Here you will find 8 point defects in crystals that contain aluminium, each with its change in volume per atom and gap between filled and empty levels as calculated in the unnamed plane-wave code at the r2SCAN level.

```
crystal    crystal structure                      defect  change in volume (%)  gap between filled and empty levels (eV)
ZnAl6SiN8                 Pm   C-doped, cell of 32 atoms                   1.0                                     0.943
AlSiP3                  Pnma  Sb-doped, cell of 40 atoms                   1.6                                     0.360
Al6As3P2N               P31m  Sn-doped, cell of 36 atoms                   1.9                                     0.000
AlAgS2                  P3m1                      25% Ge                   1.7                                     0.000
Al3In4Sb7                 Cm  Bi-doped, cell of 42 atoms                   0.4                                     0.668
Al2GaAsP2              I-4m2                    5.56% Pb                   1.6                                     0.000
Na7Al3O8                 P-1  Ga-doped, cell of 36 atoms                   0.7                                     3.440
Al7GaP8                   Pm  As-doped, cell of 32 atoms                   0.7                                     2.081
```

Crystals with a larger change in volume per atom mostly have a smaller gap between filled and empty levels. Ga-doped Na7Al3O8 and Bi-doped Al3In4Sb7 go against this: Ga-doped Na7Al3O8 has a change in volume per atom of 0.7 % and Bi-doped Al3In4Sb7 one of 0.4 %, but the gap between filled and empty levels is 3.440 eV for Ga-doped Na7Al3O8 and 0.668 eV for Bi-doped Al3In4Sb7, so that of Ga-doped Na7Al3O8 is larger.